The table below lists the ionisation energy, electron affinity and band gap of 11 films with (001) faces, all calculated with LDA in VASP. The crystal structures used here had been relaxed beforehand with another method, PBEsol.

```
crystal        crystal structure                     film  ionisation energy (eV)  electron affinity (eV)  band gap (eV)
SnO2(001)                   Pa-3                   10.2 Å                    7.70                     7.0           0.69
Si(001)                  diamond         20.4 Å, H-capped                    4.92                     4.2           0.71
TaAlSeO3(001)                  –  10 Å, Se at the surface                    6.23                     5.1           1.11
ThS2(001)                   Pnma                   12.8 Å                    5.36                     3.9           1.46
Na4SnS4(001)             P-42_1c                   13.9 Å                    6.09                     4.1           1.95
PbI2(001)                 rutile                    9.5 Å                    6.19                     4.1           2.07
MgTa2O6(001)            P4_2/mnm                    9.2 Å                    7.87                     5.4           2.49
SiO2(001)               P4_12_12                    8.8 Å                    8.34                     4.8           3.53
HfO2(001)                 rutile                    6.4 Å                    6.78                     2.7           4.12
NaAsF6(001)                Fm-3m                    8.1 Å                   10.17                     5.0           5.12
CaF2(001)                   Pnma                    3.5 Å                    9.40                     2.0           7.41
```

If we order the crystals by ionisation energy, the band gap mostly increases along the list, so a higher ionisation energy tends to come with a larger band gap. One exception is SnO2(001) compared with Na4SnS4(001). Its ionisation energy of 7.70 eV exceeds the 6.09 eV of Na4SnS4(001), while its band gap of 0.69 eV is smaller than the 1.95 eV of Na4SnS4(001).